Densities of crystals that contain hydrogen: calculated values

This table holds calculated densities for 17 crystals that contain hydrogen. The calculations used PBE and were run in ABINIT. The mean atomic mass column is derived from the formulas, not from the calculations.

```
crystal           structure  mean atomic mass (u)  density (g/cm³)
LiH               rock salt                   4.0            0.818
AlH3                   Pnnm                   7.5            1.269
NaAlH4               I4_1/a                   9.0            1.277
MgH2                 rutile                   8.8            1.421
Li4H3ClO3            P2_1/m                  10.4            1.490
KMgH3      cubic perovskite                  13.3            1.692
CaH2               fluorite                  14.0            1.751
Mg3H3N                Pm-3m                  12.8            1.984
FeH4Cl2O2              C2/m                  18.1            2.262
Ca2HN                 P-3m1                  23.8            2.410
CaHF           half-Heusler                  20.0            2.438
SrH2               fluorite                  29.9            2.957
LiCuH2               P4/mmm                  18.1            4.096
BaH2                  P-62m                  46.4            4.207
ZnHF           half-Heusler                  28.5            4.655
AlTlH4               I4/mcm                  39.2            5.329
CdHF           half-Heusler                  44.1            5.666
```

Of the crystals in the table, CdHF has the highest density, at 5.666 g/cm³, and LiH has the lowest density, at 0.818 g/cm³. Where the mean atomic mass is higher, the density is mostly higher too. An exception to this is Ca2HN. Its mean atomic mass (23.8 u) is higher than that of LiCuH2 (18.1 u), yet its density (2.410 g/cm³) is lower than the 4.096 g/cm³ of LiCuH2. More room per atom makes Ca2HN the less dense crystal. With 16.4 Å³ against 7.3 Å³ for LiCuH2, the volume outweighs the heavier atoms of Ca2HN. The mean density is 4.253 g/cm³ for the 3 crystals that contain fluorine and 2.354 g/cm³ for all other crystals in the table.